### Calculated lattice parameter c, volume per atom and density for crystals of space group C2/m that contain chlorine

For 9 crystals of space group C2/m that contain chlorine, the lattice parameter c, volume per atom and density were calculated with SevenNet-0+D3(BJ) using SevenNet 0.13.0, and the results are collected in the table below. The mean atomic mass is not a result of the calculations. It follows directly from the chemical formula.

```
crystal      c (Å)  volume per atom (Å³)  density (g/cm³)  mean atomic mass (u)
Rb2K3Cl5     6.665                 28.20             2.74                    47
CaCdCl4      6.812                 25.95             3.14                    49
MgCdCl4      6.494                 23.87             3.23                    46
Mg2ZnCl6     6.272                 22.09             2.73                    36
MgZnCl4      6.197                 21.93             2.92                    39
Zr2Cd2P3Cl3  6.874                 21.65             4.65                    61
CuCl2        6.597                 21.48             3.46                    45
NbS2Cl2      6.443                 19.94             3.80                    46
Ti2Cd2P3Cl3  6.658                 19.25             4.48                    52
```

The mean atomic mass and the lattice parameter c broadly move together. A crystal with a higher mean atomic mass will usually have a larger lattice parameter c, though not always. NbS2Cl2 and CuCl2 go against this tendency. The mean atomic mass is higher for NbS2Cl2 (46 u) than for CuCl2 (45 u), whereas the lattice parameter c of NbS2Cl2, 6.443 Å, is smaller than that of CuCl2, 6.597 Å. Averaged over the 3 crystals that contain magnesium, the lattice parameter c is 6.321 Å. The remaining crystals average 6.675 Å. Of the crystals in the table, Zr2Cd2P3Cl3 has the largest lattice parameter c (6.874 Å) and MgZnCl4 the smallest lattice parameter c (6.197 Å).